This page collects calculated effective hole masses for 9 crystals that contain molybdenum. The calculations used LDA in PySCF 2.15.1. Structure relaxation was done separately, with rev-vdW-DF2. Note on the mass column: these values come from the formulas, not from the calculations.

| crystal | structure | hole mass (mₑ) | mean atomic mass (u) |
|---|---|---|---|
| Mo4Te7S | Cm | 2.0 | 109.1 |
| Mo2Te3Se | P3m1 | 1.4 | 108.9 |
| Mo4Te7Se | P3m1 | 1.3 | 113.0 |
| Mo4Te3Se4S | Pm | 1.2 | 92.9 |
| WMoSe4 | P-6m2 | 0.9 | 99.3 |
| W3MoSe8 | Pmm2 | 0.8 | 106.6 |
| Mo2SeS3 | Cm | 0.8 | 61.2 |
| WMoS4 | P-6m2 | 0.7 | 68.0 |
| W3MoS8 | Pmm2 | 0.6 | 75.3 |

Where the effective hole mass is larger, the mean atomic mass is usually higher too. An example against the trend: Mo4Te3Se4S has an effective hole mass of 1.2 mₑ, W3MoSe8 one of 0.8 mₑ. The mean atomic mass of Mo4Te3Se4S is 92.9 u, which is lower than 106.6 u for W3MoSe8. Mo2SeS3 and W3MoS8 are another exception. Mo2SeS3 has the larger effective hole mass, with 0.8 mₑ against 0.6 mₑ. Yet its mean atomic mass is lower, with 61.2 u against 75.3 u. The effective hole mass ranges from 0.6 mₑ for W3MoS8 to 2.0 mₑ for Mo4Te7S.